# Calculated maximum atomic spin moment, degree of spin polarisation near the Fermi level, formation energy and volume per atom of crystals of space group P-6m2 that contain tin

Calculations with PBEsol in VASP were made for 6 crystals of space group P-6m2 that contain tin, and the maximum atomic spin moment, degree of spin polarisation near the Fermi level, formation energy and volume per atom obtained from them are listed below.

```
crystal    max. spin moment of an atom (μB)  degree of spin polarisation (%)  formation energy (eV/atom)  volume per atom (Å³)
TbSnAs                                  5.6                            86.81                      -0.556                  24.4
Ti3Fe3Sn2                               2.0                             4.43                      -0.136                  15.4
Fe3Ni3Sn2                               2.2                            43.44                      -0.066                  12.8
Mn3Fe3Sn2                               1.9                            27.30                       0.055                  13.2
Cr3Fe3Sn2                               2.1                            14.61                       0.157                  13.6
CoAu2Sn                                 1.8                            72.39                       0.320                  19.2
```

In most cases, a crystal with a larger maximum atomic spin moment than another had a lower formation energy. This did not hold for Fe3Ni3Sn2 and Ti3Fe3Sn2. The maximum atomic spin moment of Fe3Ni3Sn2 was larger (2.2 μB against 2.0 μB), while its formation energy was higher (-0.066 eV/atom against -0.136 eV/atom). Among the crystals of the table, CoAu2Sn had the highest formation energy, at 0.320 eV/atom, and TbSnAs the lowest, at -0.556 eV/atom.